**Crystals of space group P4/mmm that contain gallium, calculated shear modulus, elastic constant C33 and elastic constant C11**

The table lists the shear modulus, elastic constant C33 and elastic constant C11 of 17 crystals of space group P4/mmm that contain gallium, calculated with PET-OMat-S in UPET. The results do not indicate which of these crystals can actually be made. Some of them have so far only been proposed on paper.

```json
[
  {"crystal": "ScGaN2", "shear modulus (GPa)": 132.3, "C33 (GPa)": 312.8, "C11 (GPa)": 406.9},
  {"crystal": "MnGa2", "shear modulus (GPa)": 68.4, "C33 (GPa)": 294.2, "C11 (GPa)": 225.6},
  {"crystal": "La2TiGaO6", "shear modulus (GPa)": 73.4, "C33 (GPa)": 288.4, "C11 (GPa)": 304.9},
  {"crystal": "GaAuRe2", "shear modulus (GPa)": 83.6, "C33 (GPa)": 270.7, "C11 (GPa)": 273.3},
  {"crystal": "GaInN2", "shear modulus (GPa)": 106.6, "C33 (GPa)": 266.5, "C11 (GPa)": 338.9},
  {"crystal": "NbGaCo2", "shear modulus (GPa)": 73.2, "C33 (GPa)": 248.7, "C11 (GPa)": 266.0},
  {"crystal": "SrGaNO2", "shear modulus (GPa)": 37.1, "C33 (GPa)": 240.3, "C11 (GPa)": 183.2},
  {"crystal": "VGaPb2O6", "shear modulus (GPa)": 76.3, "C33 (GPa)": 208.3, "C11 (GPa)": 245.5},
  {"crystal": "Lu6AlGaC2", "shear modulus (GPa)": 74.9, "C33 (GPa)": 201.5, "C11 (GPa)": 201.9},
  {"crystal": "Al3GaNi4", "shear modulus (GPa)": 65.9, "C33 (GPa)": 196.5, "C11 (GPa)": 196.7},
  {"crystal": "Mn6GaGe", "shear modulus (GPa)": 60.6, "C33 (GPa)": 171.0, "C11 (GPa)": 278.6},
  {"crystal": "GaAlAs2", "shear modulus (GPa)": 33.0, "C33 (GPa)": 157.4, "C11 (GPa)": 117.1},
  {"crystal": "GaFe6Pt", "shear modulus (GPa)": 47.1, "C33 (GPa)": 153.1, "C11 (GPa)": 167.1},
  {"crystal": "Mn3Zn2Ga", "shear modulus (GPa)": 66.1, "C33 (GPa)": 136.4, "C11 (GPa)": 179.9},
  {"crystal": "BaGa4Cu3", "shear modulus (GPa)": 22.0, "C33 (GPa)": 83.8, "C11 (GPa)": 93.0},
  {"crystal": "BaGa4Ag3", "shear modulus (GPa)": 14.4, "C33 (GPa)": 83.6, "C11 (GPa)": 85.7},
  {"crystal": "BaGa4Au3", "shear modulus (GPa)": 17.9, "C33 (GPa)": 80.2, "C11 (GPa)": 100.2}
]
```

At 132.3 GPa, the shear modulus of ScGaN2 is the highest in the set. That of BaGa4Ag3, 14.4 GPa, is the lowest. Crystals with a higher shear modulus tend to have a higher elastic constant C11.

Lu6AlGaC2 and Mn6GaGe run against this tendency: Lu6AlGaC2 has the higher shear modulus (74.9 GPa against 60.6 GPa), yet its elastic constant C11 is lower (201.9 GPa against 278.6 GPa). In the series BaGa4Cu3 22.0 GPa, BaGa4Ag3 14.4 GPa, BaGa4Au3 17.9 GPa, one element is replaced by the next one down its group, but the shear modulus neither rises nor falls throughout.